# Degree of spin polarisation near the Fermi level and mean nearest-neighbour distance computed for crystals of four elements

The following data cover 9 crystals of four elements. For each crystal they give the degree of spin polarisation near the Fermi level and mean nearest-neighbour distance, calculated with PBEsol in GPAW.

| crystal | degree of spin polarisation (%) | mean nearest-neighbour distance (Å) |
|---|---|---|
| KNaCoF4 (I4mm) | 99.9 | 2.1179 |
| Co3Ni3PtW (P-4m2) | 43.5 | 2.5099 |
| MnFe2Co5Pt2 (P4mm) | 18.1 | 2.4429 |
| Lu2TiAlO6 (I4/m) | 90.9 | 1.9658 |
| MnCo3Ge3Pb (R3) | 55.3 | 2.3867 |
| Cs2NaCoF6 (Fm-3m) | 100.0 | 2.2137 |
| CoPt5Si2Ge (Amm2) | 15.4 | 2.3800 |
| MnCo3Si3Pb (R3) | 59.7 | 2.3202 |
| AlCoCuIr (P3m1) | 3.1 | 2.4982 |

Of the crystals listed, Co3Ni3PtW has the largest mean nearest-neighbour distance, at 2.5099 Å. The smallest mean nearest-neighbour distance belongs to Lu2TiAlO6, at 1.9658 Å. Crystals with a higher degree of spin polarisation near the Fermi level tend to have a smaller mean nearest-neighbour distance. One exception concerns Co3Ni3PtW and CoPt5Si2Ge. Of the two, Co3Ni3PtW has the higher degree of spin polarisation near the Fermi level, at 43.5 % compared with 15.4 %. Its mean nearest-neighbour distance of 2.5099 Å is nevertheless larger than the 2.3800 Å found for CoPt5Si2Ge.